This entry records change in volume per atom, maximum gap near the Fermi level and distance to the site's neighbours of 11 point defects in crystals that contain arsenic. The values were calculated with r2SCAN+D3(BJ)-ATM, using the unnamed code.

| crystal | crystal structure | defect | change in volume (%) | max. gap near the Fermi level (eV) | mean distance to neighbours (Å) |
|---|---|---|---|---|---|
| In6As5P | P3m1 | Ga-doped, cell of 48 atoms | -0.912 | 0.27 | 2.4682 |
| InAs | zinc blende | Hf-doped, cell of 54 atoms | 0.577 | 0.29 | 2.5933 |
| GaAs | zinc blende | P-doped, cell of 32 atoms | 0.954 | 0.30 | 2.5177 |
| Sb2AsS2 | C2/m | Al-doped, cell of 30 atoms | -0.644 | 0.34 | 2.5183 |
| As2Te3 | R-3m | Br-doped, cell of 35 atoms | 0.920 | 0.38 | 3.1364 |
| BeSnAsP | Cc | B-doped, cell of 32 atoms | -1.370 | 0.63 | 2.0638 |
| GaInAsP | Cm | 16.7% Si | 0.454 | 0.89 | 2.4803 |
| As2S3 | P2_1/c | 4.17% Br | -0.531 | 1.30 | 2.7877 |
| Al5Ga3AsP7 | R3m | B-doped, cell of 48 atoms | -1.960 | 1.65 | 2.0728 |
| Al2InAsP2 | P3m1 | Te-doped, cell of 54 atoms | 0.730 | 1.68 | 2.7317 |
| Al2GaAs2P | Cm | Te-doped, cell of 36 atoms | 1.770 | 1.74 | 2.6652 |

The largest distance to the site's neighbours was found for Br-doped As2Te3, at 3.1364 Å. The smallest distance to the site's neighbours was that of B-doped BeSnAsP, at 2.0638 Å. A tendency showed between change in volume per atom and distance to the site's neighbours: the two mostly rose together. The comparison of P-doped GaAs with As2S3 with 4.17% Br ran the other way. With 0.954 % against -0.531 %, P-doped GaAs had the larger change in volume per atom, yet its distance to the site's neighbours of 2.5177 Å was smaller than the 2.7877 Å of As2S3 with 4.17% Br. The 6 crystals that contain phosphorus had a mean distance to the site's neighbours of 2.4137 Å, the others one of 2.7107 Å.